# Crystals that contain platinum and their density and Young's modulus

Below you'll find 17 crystals that contain platinum with their density and Young's modulus. These are calculated values. The method was PET-OMat-S, run in UPET 0.3.1.

```
crystal      structure  density (g/cm³)  Young's modulus (GPa)
NiPtRuSi6         Imm2            6.479                     97
Ti2Pt2Si3Ge         Pm            8.429                    128
Fe5Co6CuPt2       P4mm           10.675                    181
Co4PtRuSi6       I-42m            7.174                     99
PtWSi             Pnma           15.269                    179
In2Pt           I4/mcm           11.129                     68
Pt5IrSi5Ge          Pm           12.736                    162
MnNi2Pt3          P2/m           15.711                    233
Fe2Pt2SnSb         R3m           10.493                     74
Co3PdPt3            R3           14.961                    189
YPt4B           P6/mmm           14.866                    174
Al2GaPt2          P3m1           10.367                    165
MnFeCo3Pt3        R-3m           13.627                    236
PtGeO2            R-3m            9.805                    117
Al6Cu2Pt         P-3m1            5.389                    106
CoNiPdPt          Cmmm           13.005                    185
FeNi3Pd3Pt       P-4m2           11.610                    178
```

The Young's modulus of MnFeCo3Pt3 is the highest here, 236 GPa. The Young's modulus of In2Pt is the lowest, 68 GPa. Crystals with a higher density mostly have a higher Young's modulus as well. It is a tendency, not a strict rule. In2Pt and Ti2Pt2Si3Ge go against this. In2Pt has the higher density, 11.129 g/cm³ against 8.429 g/cm³. Yet its Young's modulus is lower, 68 GPa against 128 GPa. The density hardly differs between Fe5Co6CuPt2 and Fe2Pt2SnSb (10.675 g/cm³ and 10.493 g/cm³). The Young's modulus does: 181 GPa for Fe5Co6CuPt2, 74 GPa for Fe2Pt2SnSb.